### Crystals that contain indium compared by density and volume per atom

For 12 crystals that contain indium, the table gives density and volume per atom as calculated with PET-OMAD-S in UPET. The column of mean atomic mass follows from the formula alone.

| crystal | structure | density (g/cm³) | mean atomic mass (u) | volume per atom (Å³) |
|---|---|---|---|---|
| In3SbAsP | Pm | 5.4 | 95 | 29.18 |
| Al3InAs3P | Pm | 4.0 | 56 | 23.42 |
| ScZnInO4 | R3m | 5.5 | 41 | 12.55 |
| Sc2GaInN4 | Pmm2 | 6.2 | 41 | 11.12 |
| In5Au6Bi | R32 | 12.1 | 164 | 22.48 |
| Al3InN4 | Cm | 4.5 | 31 | 11.65 |
| YInAs2N4 | P-4m2 | 6.6 | 51 | 12.87 |
| Ga3InB2P6 | P3m1 | 4.1 | 44 | 17.80 |
| In8As7P | Pm | 5.5 | 92 | 27.89 |
| Al4GaInN6 | P3m1 | 4.6 | 31 | 11.41 |
| LiIn2AgTe4 | I-4 | 5.4 | 107 | 32.69 |
| In8Sb3As2P3 | Pm | 5.4 | 95 | 29.34 |

With 32.69 Å³, LiIn2AgTe4 has the largest volume per atom in the table, while Sc2GaInN4 has the smallest, 11.12 Å³. As a rule, a larger volume per atom goes with a higher mean atomic mass in this table. Compare In3SbAsP with In5Au6Bi: In3SbAsP has the larger volume per atom, 29.18 Å³ against 22.48 Å³, and still its mean atomic mass (95 u) is lower than that of In5Au6Bi (164 u). A mean volume per atom of 11.76 Å³ belongs to the 4 crystals that contain nitrogen. For the remaining crystals it is 24.42 Å³.